Crystals that contain phosphorus compared by density and band gap

The table lists density and band gap for 10 crystals that contain phosphorus. All values were calculated with rSCAN in VASP.

<table>
<tr><th>crystal</th><th>structure</th><th>density (g/cm³)</th><th>band gap (eV)</th></tr>
<tr><td>BaCaMg4P4</td><td>P2/m</td><td>2.84</td><td>1.6</td></tr>
<tr><td>BP</td><td>zinc blende</td><td>2.99</td><td>1.4</td></tr>
<tr><td>AlBPN</td><td>Pmm2</td><td>3.10</td><td>0.0</td></tr>
<tr><td>B2PN</td><td>P-4m2</td><td>3.19</td><td>0.7</td></tr>
<tr><td>AlGaPN</td><td>Pmm2</td><td>3.90</td><td>0.0</td></tr>
<tr><td>Al4As3P</td><td>Pm-3m</td><td>4.30</td><td>0.0</td></tr>
<tr><td>Ga7As2P3N2</td><td>Imm2</td><td>5.00</td><td>0.2</td></tr>
<tr><td>GaIn2Sb2P</td><td>P3m1</td><td>5.32</td><td>0.0</td></tr>
<tr><td>TaCr2WP4</td><td>Amm2</td><td>9.02</td><td>0.0</td></tr>
<tr><td>TiTa3P4</td><td>Pm-3m</td><td>9.35</td><td>0.0</td></tr>
</table>

Where the density is higher, the band gap is mostly smaller. One exception is Ga7As2P3N2. Its density is higher than that of AlBPN, 5.00 g/cm³ against 3.10 g/cm³. Yet its band gap is larger, 0.2 eV against 0.0 eV. TiTa3P4 has the highest density in the table, 9.35 g/cm³. BaCaMg4P4 has the lowest density, 2.84 g/cm³. The mean density is 3.09 g/cm³ for the 3 crystals that contain boron, and 5.68 g/cm³ for the rest.